We report the mean nearest-neighbour distance and density of states near the Fermi level of 9 single layers, calculated at the PBE level with CP2K 2026.2.

\begin{tabular}{lrr}
\hline
crystal & mean nearest-neighbour distance (Å) & DOS within 0.2 eV of the Fermi level (states/eV per atom) \\
\hline
TaNbTe2Se2 & 2.68 & 0.8 \\
CrSe2 & 2.50 & 0.7 \\
HfWTe4 & 2.81 & 0.7 \\
GeSnTe4 & 2.90 & 0.7 \\
Ta2Nb2Se7S & 2.56 & 0.6 \\
TiTe2 & 2.79 & 0.5 \\
NbNiSe4 & 2.53 & 0.4 \\
LaI2 & 3.40 & 0.3 \\
Sn4Te2SeS5 & 2.69 & 0.2 \\
\hline
\end{tabular}

The tabulated values show no consistent link between density of states near the Fermi level and mean nearest-neighbour distance. Among all entries, LaI2 has the largest mean nearest-neighbour distance at 3.40 Å, while CrSe2 has the smallest at 2.50 Å.